Calculations with r2SCAN in VASP 6.6.1 gave the maximum atomic spin moments of the 10 crystals that contain oxygen shown below. Relaxation of the structures was done separately, with PBE+U, before the present calculations. The mean atomic mass follows directly from each formula and is not a calculated quantity.

| crystal | max. spin moment of an atom (μB) | mean atomic mass (u) |
|---|---|---|
| VCrAgO4 (Cmcm) | 3.6 | 39 |
| CrB2O4F (P3_2) | 2.9 | 20 |
| BaCoPO5 (C2) | 2.9 | 38 |
| Sr4Cr6TeO16 (C2) | 2.8 | 39 |
| Sr3Cr2Ge4O14 (P1) | 2.8 | 38 |
| CrNi3Ag3O8 (R-3m) | 2.7 | 45 |
| CdNi5O8 (P1) | 1.7 | 38 |
| MgNi11O16 (C222) | 1.6 | 33 |
| Mg3TlNiO6 (R-3c) | 1.0 | 39 |
| Rb2LiVO4 (Cmc2_1) | 0.0 | 37 |

The largest maximum atomic spin moment in the table belongs to VCrAgO4 (3.6 μB), the smallest to Rb2LiVO4 (0.0 μB). Knowing the mean atomic mass of a crystal in this table says little about its maximum atomic spin moment. Averaged over the 5 crystals that contain chromium, the maximum atomic spin moment is 3.0 μB. The remaining crystals average 1.4 μB.